Crystals of the CsCl type that contain palladium: density of states near the Fermi level, density and lattice parameter a

For 7 crystals of the CsCl type that contain palladium, the table reports the density of states near the Fermi level, density and lattice parameter a. These are calculated values: GPAW was used with MS2 throughout.

```
crystal  DOS within 0.2 eV of the Fermi level (states/eV per atom)  density (g/cm³)   a (Å)
CuPd                                                          0.98            10.82  2.9653
MnPd                                                          0.50             9.05  3.0936
MgPd                                                          0.44             6.92  3.1531
CdPd                                                          0.40            10.96  3.2121
GaPd                                                          0.34            10.18  3.0625
InPd                                                          0.32            10.74  3.2462
AlPd                                                          0.31             7.80  3.0508
```

Of all crystals in the table, CdPd has the highest density (10.96 g/cm³) and MgPd the lowest (6.92 g/cm³). In this table, the density of states near the Fermi level and the density show no clear relation to each other. The series AlPd 7.80 g/cm³, GaPd 10.18 g/cm³, InPd 10.74 g/cm³ replaces one element by the next heavier member of its group each time. The density increases at each step.